# Crystals of space group R-3m that contain selenium: volume per atom and density

This entry covers 16 crystals of space group R-3m that contain selenium. Their volume per atom and density come from SevenNet-0 calculations run in SevenNet.

| crystal | volume per atom (Å³) | density (g/cm³) |
|---|---|---|
| ScTlSe2 | 26.4 | 6.4 |
| Rh3Pb2Se2 | 20.5 | 10.2 |
| Rb2CdSeSO6 | 17.3 | 4.3 |
| CdPbSe2 | 26.7 | 7.4 |
| Pb7Se3S4 | 28.4 | 7.6 |
| AgBiSe2 | 25.3 | 7.8 |
| Mg2Mn3AlSe8 | 22.8 | 4.5 |
| Eu2TeSe | 32.3 | 6.6 |
| NaCrSe2 | 21.1 | 4.6 |
| Co3Sn2Se2 | 16.9 | 8.0 |
| TiSn3Se8 | 26.9 | 5.3 |
| HfSnSe4 | 25.0 | 6.8 |
| MgPbSe2 | 25.3 | 6.4 |
| LuTlSe2 | 28.5 | 7.8 |
| Rb2ZnSeSO6 | 15.9 | 4.2 |
| CuBiSe2 | 22.8 | 7.8 |

Sorting the crystals by density does not bring any clear order into the volume per atom. A crystal's density follows directly from two numbers: the mean atomic mass and the volume per atom. Mass in u over volume in Å³, times 1.6605, gives the density in g/cm³. Of all the crystals listed, Eu2TeSe comes out with the largest volume per atom (32.3 Å³), while Rb2ZnSeSO6 has the smallest (15.9 Å³). The 3 crystals that contain sulfur have a mean volume per atom of 20.5 Å³, the others one of 24.7 Å³.